## Crystals of space group P3m1 that contain nitrogen and their formation energy, mean nearest-neighbour distance and density of states near the Fermi level

I ran 6 crystals of space group P3m1 that contain nitrogen through VASP at the PBE level. The table gives their formation energy, mean nearest-neighbour distance and density of states near the Fermi level. The mean atomic mass is not a result of the runs. It comes from the formula.

| crystal | mean atomic mass (u) | formation energy (eV/atom) | mean nearest-neighbour distance (Å) | DOS within 0.2 eV of the Fermi level (states/eV per atom) |
|---|---|---|---|---|
| Na4PNCl2 | 26 | -0.9236 | 2.49 | 0.17 |
| GaSbAsN | 70 | 0.2876 | 2.26 | 0.30 |
| HfTiNbN3 | 60 | -1.4963 | 2.18 | 0.41 |
| In2BAs2N | 67 | 0.0962 | 2.12 | 0.13 |
| HfCr2CN2 | 54 | -0.6040 | 2.10 | 0.52 |
| TiVMoN3 | 39 | -0.9655 | 2.09 | 0.54 |

The mean nearest-neighbour distance ranges from 2.09 Å for TiVMoN3 to 2.49 Å for Na4PNCl2. Density of states near the Fermi level and mean nearest-neighbour distance tend to go opposite ways. Where the density of states near the Fermi level is higher, the mean nearest-neighbour distance is usually smaller. In2BAs2N and GaSbAsN are a counterexample. With 0.30 states/eV per atom against 0.13 states/eV per atom, GaSbAsN has the higher density of states near the Fermi level. But its mean nearest-neighbour distance is larger: 2.26 Å, against 2.12 Å for In2BAs2N.